**Calculated minimum direct gap, mean nearest-neighbour distance, formation energy and maximum zone-centre phonon frequency without LO shift of crystals of space group P3m1**

For 11 crystals of space group P3m1, the minimum direct gap, mean nearest-neighbour distance, formation energy and maximum zone-centre phonon frequency without LO shift listed here were calculated with LDA, using CP2K.

```json
[
  {"crystal": "ScAl2N3", "minimum direct gap (eV)": 3.01, "mean nearest-neighbour distance (Å)": 1.907, "formation energy (eV/atom)": -1.7546, "max. phonon at Γ, no LO shift (cm⁻¹)": 779},
  {"crystal": "AlBP2", "minimum direct gap (eV)": 1.35, "mean nearest-neighbour distance (Å)": 2.066, "formation energy (eV/atom)": -0.2444, "max. phonon at Γ, no LO shift (cm⁻¹)": 709},
  {"crystal": "ScIn2N3", "minimum direct gap (eV)": 0.82, "mean nearest-neighbour distance (Å)": 2.107, "formation energy (eV/atom)": -0.7964, "max. phonon at Γ, no LO shift (cm⁻¹)": 632},
  {"crystal": "Zn2Sn2SeS3", "minimum direct gap (eV)": 1.14, "mean nearest-neighbour distance (Å)": 2.429, "formation energy (eV/atom)": -0.5014, "max. phonon at Γ, no LO shift (cm⁻¹)": 341},
  {"crystal": "ZnHgS2", "minimum direct gap (eV)": 0.33, "mean nearest-neighbour distance (Å)": 2.354, "formation energy (eV/atom)": -0.5692, "max. phonon at Γ, no LO shift (cm⁻¹)": 338},
  {"crystal": "AlGa3Sb4", "minimum direct gap (eV)": 0.16, "mean nearest-neighbour distance (Å)": 2.624, "formation energy (eV/atom)": -0.1490, "max. phonon at Γ, no LO shift (cm⁻¹)": 329},
  {"crystal": "PTeI", "minimum direct gap (eV)": 0.88, "mean nearest-neighbour distance (Å)": 2.771, "formation energy (eV/atom)": -0.1669, "max. phonon at Γ, no LO shift (cm⁻¹)": 318},
  {"crystal": "GaInSeS", "minimum direct gap (eV)": 0.42, "mean nearest-neighbour distance (Å)": 2.478, "formation energy (eV/atom)": -0.5783, "max. phonon at Γ, no LO shift (cm⁻¹)": 315},
  {"crystal": "GaIn3Se4", "minimum direct gap (eV)": 0.25, "mean nearest-neighbour distance (Å)": 2.583, "formation energy (eV/atom)": -0.4945, "max. phonon at Γ, no LO shift (cm⁻¹)": 266},
  {"crystal": "CuBiSbCl", "minimum direct gap (eV)": 0.70, "mean nearest-neighbour distance (Å)": 2.527, "formation energy (eV/atom)": -0.2007, "max. phonon at Γ, no LO shift (cm⁻¹)": 212},
  {"crystal": "HgPbTe2", "minimum direct gap (eV)": 0.56, "mean nearest-neighbour distance (Å)": 2.859, "formation energy (eV/atom)": -0.0875, "max. phonon at Γ, no LO shift (cm⁻¹)": 142}
]
```

The maximum zone-centre phonon frequency without LO shift ranges from 142 cm⁻¹ for HgPbTe2 to 779 cm⁻¹ for ScAl2N3. Where the maximum zone-centre phonon frequency without LO shift is higher, the mean nearest-neighbour distance is usually smaller. An exception appears with PTeI and CuBiSbCl. Although PTeI has the higher maximum zone-centre phonon frequency without LO shift (318 cm⁻¹ against 212 cm⁻¹), its mean nearest-neighbour distance of 2.771 Å is larger than the 2.527 Å of CuBiSbCl.

Calculations of this kind do not show whether all of these crystals can be made, and some of them exist only on paper.